Using Quantum ESPRESSO 7.5 at the PBEsol level, we calculated the band gaps of 13 crystals of space group P2_1 that contain oxygen. The values are listed below. Note the mean atomic mass column: it comes straight from the formula rather than from the calculations.

| crystal | mean atomic mass (u) | band gap (eV) |
|---|---|---|
| HfWO4 | 71.1 | 0.0 |
| Ba2SiGeO6 | 47.1 | 4.0 |
| ZrNbO4 | 41.4 | 0.0 |
| NbVO4 | 34.6 | 0.0 |
| TiGeO4 | 30.7 | 4.0 |
| AlGaO3 | 28.9 | 3.3 |
| CaLiSnHO4 | 28.8 | 2.7 |
| TiVO4 | 27.1 | 0.0 |
| CaLiGeHO4 | 23.1 | 3.9 |
| SiO2 | 20.0 | 5.6 |
| CaLiSiHO4 | 17.5 | 4.9 |
| AlNO4 | 17.5 | 5.4 |
| SiCO4 | 17.3 | 6.3 |

The band gap decreases steadily along the series CaLiSiHO4 4.9 eV, CaLiGeHO4 3.9 eV, CaLiSnHO4 2.7 eV, in which a single element is replaced by the next one down its group. As the mean atomic mass becomes higher, the band gap mostly becomes smaller, with some exceptions.

Ba2SiGeO6 and TiVO4 go against this tendency. The mean atomic mass is higher for Ba2SiGeO6 (47.1 u) than for TiVO4 (27.1 u), whereas the band gap of Ba2SiGeO6, 4.0 eV, is larger than that of TiVO4, 0.0 eV. Of the crystals in the table, 4 contain silicon. Their mean band gap is 5.2 eV, whereas that of the rest is 2.1 eV.

Bear in mind that PBEsol tends to give band gaps below the measured values.